### Crystals that contain barium, computed densities of states near the Fermi level

The table below lists the densities of states near the Fermi level of 12 crystals that contain barium, calculated with revTPSS in VASP 6.6.1. Structural relaxation was carried out separately, with PBEsol, before the present calculations. The column for mean atomic mass requires no calculation of the kind described above. It is determined by the formula.

| crystal | structure | mean atomic mass (u) | DOS within 0.2 eV of the Fermi level (states/eV per atom) |
|---|---|---|---|
| Ba2TaBiO6 | P4/mmm | 76.06 | 0.106 |
| BaSrCuO3 | Imm2 | 56.08 | 0.117 |
| Ba2CdHgO4 | P4/mmm | 81.46 | 0.153 |
| BaAuP | P6_3/mmc | 121.76 | 0.156 |
| Ba2TaFeO6 | P4/mmm | 60.74 | 0.223 |
| BaTi2PbS6 | P4/mmm | 63.26 | 0.246 |
| BaRuO3 | cubic perovskite | 57.28 | 0.393 |
| BaWSb2 | I4/mmm | 141.17 | 0.461 |
| BaHfFe2O6 | P4/mmm | 52.35 | 0.465 |
| BaHfFe2O6 | R32 | 52.35 | 0.485 |
| BaCa3O | Pm-3m | 54.71 | 0.659 |
| BaNbPt4 | F-43m | 168.43 | 1.162 |

No clear relation between the density of states near the Fermi level and the mean atomic mass is apparent in this table. The density of states near the Fermi level ranges from 0.106 states/eV per atom for Ba2TaBiO6 to 1.162 states/eV per atom for BaNbPt4. A similar density of states near the Fermi level does not imply a similar mean atomic mass: BaWSb2 (0.461 states/eV per atom) and BaHfFe2O6 (P4/mmm) (0.465 states/eV per atom) have values of the mean atomic mass of 141.17 u and 52.35 u.